**Crystals that contain oxygen: transverse speed of sound, elastic constant C11 and Young's modulus**

Shown below are 13 crystals that contain oxygen with their transverse speed of sound, elastic constant C11 and Young's modulus. All values were calculated with SevenNet-0+D3(BJ) using SevenNet 0.13.0.

| crystal | transverse speed of sound (km/s) | C11 (GPa) | Young's modulus (GPa) |
|---|---|---|---|
| RbKSn2O3 (R-3m) | 1.929 | 68.3 | 39.34 |
| Cs2CdTe2O6 (R-3m) | 1.731 | 75.4 | 43.34 |
| KLiBi2O6 (R3) | 2.644 | 146.1 | 118.95 |
| LiBiO3 (R-3) | 1.857 | 155.5 | 65.15 |
| BaMgAg2P2O8 (P-3m1) | 2.514 | 163.1 | 90.24 |
| LiNbO3 (R3c) | 3.325 | 171.4 | 130.27 |
| MgZnIn4O8 (F-43m) | 2.801 | 187.9 | 130.10 |
| Lu2AlGaO6 (R3) | 3.179 | 321.7 | 211.97 |
| AlInO3 (R3c) | 3.774 | 343.4 | 222.81 |
| SrTaNO2 (P4mm) | 3.480 | 361.3 | 238.72 |
| ScAlO3 (R3c) | 4.909 | 364.8 | 250.20 |
| TaPbSbO6 (F-43m) | 2.742 | 379.5 | 163.80 |
| ScTaSi2O8 (I-4m2) | 4.245 | 399.1 | 255.03 |

As a rule, the crystals with the higher Young's modulus are also those whose transverse speed of sound is higher. Cs2CdTe2O6 and RbKSn2O3 go against this tendency. The Young's modulus of Cs2CdTe2O6 is higher (43.34 GPa against 39.34 GPa), while its transverse speed of sound is lower: 1.731 km/s against 1.929 km/s. The transverse speed of sound ranges from 1.731 km/s for Cs2CdTe2O6 to 4.909 km/s for ScAlO3.